Overview of the calculated shear modulus, Poisson's ratio, formation energy and volume per atom of crystals that contain aluminium

For 12 crystals that contain aluminium, the shear modulus, Poisson's ratio, formation energy and volume per atom were calculated with PET-MAD-S 1.6+D3(BJ) using UPET, and the results are given in the table.

| crystal | shear modulus (GPa) | Poisson's ratio | formation energy (eV/atom) | volume per atom (Å³) |
|---|---|---|---|---|
| Al2B3As3P2 (Cm) | 75.86 | 0.2070 | -0.20 | 15.8 |
| YSc4Al4GaN10 (C2) | 154.85 | 0.2106 | -1.67 | 10.1 |
| AlGaB2N4 (Amm2) | 183.97 | 0.2286 | -0.96 | 8.1 |
| Sc4AlGaIn2N8 (Cm) | 135.30 | 0.2420 | -1.34 | 10.8 |
| Sc4AlGa2InN8 (Cm) | 132.06 | 0.2429 | -1.38 | 10.5 |
| Al3AsP2 (Cm) | 45.74 | 0.2577 | -0.67 | 21.0 |
| AlGa2Tl3Se3S3 (Cm) | 17.94 | 0.2616 | -0.51 | 25.7 |
| Al3GaSbAs3 (R3m) | 35.74 | 0.2643 | -0.43 | 24.1 |
| LiZrAlPd (F-43m) | 61.57 | 0.2760 | -0.64 | 15.6 |
| Al3GaIn2N6 (P31c) | 94.91 | 0.2835 | -0.94 | 12.1 |
| Al2GaIn2Sb5 (Imm2) | 24.12 | 0.2850 | -0.20 | 30.9 |
| AlGaIn6Sb6P2 (Imm2) | 22.95 | 0.3021 | -0.22 | 30.5 |

The Poisson's ratio is highest for AlGaIn6Sb6P2 (0.3021) and lowest for Al2B3As3P2 (0.2070). Crystals with a higher shear modulus tend to have a lower Poisson's ratio.

The tendency does not hold for Sc4AlGaIn2N8 and Al2B3As3P2. With a shear modulus of 135.30 GPa, Sc4AlGaIn2N8 exceeds Al2B3As3P2 (75.86 GPa), but its Poisson's ratio, 0.2420, is higher than that of Al2B3As3P2, 0.2070. When the table is divided into the 3 crystals that contain antimony and the others, mean Poisson's ratios of 0.2838 and 0.2455 are found, respectively.